Crystals with the wurtzite structure: computed lattice parameter a, Poisson's ratio and Debye temperature

For 15 crystals with the wurtzite structure, the lattice parameter a, Poisson's ratio and Debye temperature given here come from r2SCAN calculations run in the unnamed code.

| crystal | a (Å) | Poisson's ratio | elastic Debye temperature (K) |
|---|---|---|---|
| NbN | 3.177 | 0.40 | 399 |
| LaN | 4.157 | 0.39 | 228 |
| HgSe | 4.372 | 0.38 | 141 |
| ZnO | 3.235 | 0.37 | 399 |
| TaN | 3.134 | 0.36 | 360 |
| MgS | 4.028 | 0.34 | 376 |
| MgO | 3.289 | 0.33 | 600 |
| ZnS | 3.806 | 0.30 | 360 |
| InP | 4.169 | 0.29 | 302 |
| InSb | 4.623 | 0.28 | 199 |
| GePb | 4.471 | 0.27 | 188 |
| AlP | 3.866 | 0.27 | 559 |
| AlAs | 4.006 | 0.26 | 401 |
| AlN | 3.107 | 0.24 | 963 |
| GeC | 3.220 | 0.17 | 756 |

The Debye temperature tends to run against the lattice parameter a: a larger lattice parameter a usually comes with a lower Debye temperature. AlP and TaN go against this tendency: AlP has the larger lattice parameter a (3.866 Å against 3.134 Å), yet its Debye temperature is higher (559 K against 360 K). MgO is also an exception: its lattice parameter a of 3.289 Å is larger than the 3.177 Å of NbN, yet its Debye temperature of 600 K is higher than that of NbN (399 K).